# Table of density, mean nearest-neighbour distance and formation energy for crystals of three elements

This table covers 6 crystals of three elements. The density, mean nearest-neighbour distance and formation energy shown for each were calculated with PBEsol, with Quantum ESPRESSO 7.5 as the code.

| crystal | structure | density (g/cm³) | mean nearest-neighbour distance (Å) | formation energy (eV/atom) |
|---|---|---|---|---|
| NaLiSi2 | Imm2 | 1.4 | 2.5135 | 0.306 |
| GaSbP2 | R3m | 4.2 | 2.4195 | 0.060 |
| Mg3Hg2Te5 | I-4m2 | 5.4 | 2.7979 | -0.533 |
| ZnCdSe2 | Cm | 5.5 | 2.4907 | -0.592 |
| LiAlS2 | P3m1 | 2.1 | 2.2289 | -1.145 |
| NbVN2 | P-6 | 6.9 | 1.9651 | -1.277 |

- For the formation energy, the range runs from -1.277 eV/atom for NbVN2 up to 0.306 eV/atom for NaLiSi2.
- The mean nearest-neighbour distance and the formation energy mostly move together here. A crystal with a larger mean nearest-neighbour distance usually also has a higher formation energy.
- One exception is Mg3Hg2Te5 compared with NaLiSi2: Mg3Hg2Te5 has the larger mean nearest-neighbour distance of the two (2.7979 Å against 2.5135 Å), yet its formation energy is lower (-0.533 eV/atom against 0.306 eV/atom).
- A good pair to compare is NaLiSi2 and ZnCdSe2. Their mean nearest-neighbour distances are close, at 2.5135 Å and 2.4907 Å, while their formation energies are well apart, at 0.306 eV/atom and -0.592 eV/atom.